## Calculated distance to the site's neighbours, density of states near the Fermi level and change in volume per atom for iron-doped crystals that contain germanium

The following table gives the distance to the site's neighbours, density of states near the Fermi level and change in volume per atom for 7 iron-doped crystals that contain germanium. These values come from PBEsol calculations carried out in the unnamed code.

| crystal | crystal structure | defect | mean distance to neighbours (Å) | DOS within 0.4 eV of the Fermi level (states/eV per atom) | change in volume (%) |
|---|---|---|---|---|---|
| Ni8Ge | I4/mmm | Fe-doped, cell of 27 atoms | 2.46 | 1.323 | 0.4 |
| Ni4Pt4Si5Ge3 | Pm | Fe-doped, cell of 32 atoms | 2.54 | 0.279 | -0.3 |
| MnPdGe | P-62m | Fe-doped, cell of 27 atoms | 2.76 | 0.483 | -0.5 |
| PdPtSiGe | Pm | Fe-doped, cell of 32 atoms | 2.61 | 0.274 | -1.6 |
| Pt2SiGe | Pmc2_1 | Fe-doped, cell of 32 atoms | 2.61 | 0.271 | -1.7 |
| Si7Ge2SnC6 | Pm | Fe-doped, cell of 32 atoms | 1.99 | 0.183 | -0.7 |
| NiPd2RuGe2 | P-4m2 | Fe-doped, cell of 24 atoms | 2.87 | 0.669 | -0.4 |

The change in volume per atom mostly increases together with the density of states near the Fermi level. Fe-doped MnPdGe departs from this trend. Its density of states near the Fermi level is higher than that of Fe-doped Ni4Pt4Si5Ge3 (0.483 states/eV per atom against 0.279 states/eV per atom), yet its change in volume per atom is smaller (-0.5 % against -0.3 %). The highest density of states near the Fermi level in the set belongs to Fe-doped Ni8Ge, at 1.323 states/eV per atom, while Fe-doped Si7Ge2SnC6 has the lowest density of states near the Fermi level, at 0.183 states/eV per atom.